**Results for films with (001) faces: work function and surface energy**

The table below lists the work function and surface energy of 9 films with (001) faces, calculated with PBEsol in GPAW 26.7.0.

```
crystal       crystal structure    film  work function (eV)  surface energy (J/m²)
Li4RhH4(001)               I4/m   8.0 Å               3.107                   0.71
MgHg2(001)               I4/mmm   8.8 Å               4.200                   0.76
Pd4Se(001)              P-42_1c  11.3 Å               4.818                   1.40
Nb3Au2(001)              I4/mmm   7.6 Å               4.828                   1.77
TaSi2(001)               I4/mmm   8.2 Å               4.188                   2.17
TiNiGe(001)                Pnma  10.6 Å               3.968                   2.62
NbH(001)                 I4/mmm   7.9 Å               3.791                   2.69
Ta(001)                   Pm-3n   8.5 Å               3.795                   2.97
Ta2NbC3(001)               Immm  14.1 Å               4.222                   3.71
```

- Knowing the surface energy of a crystal in this table tells us little about its work function.
- The highest surface energy here is that of Ta2NbC3(001), 3.71 J/m², and the lowest is found for Li4RhH4(001), 0.71 J/m².
- For the 3 crystals that contain tantalum, the mean surface energy comes to 2.95 J/m². For all other crystals it is 1.66 J/m².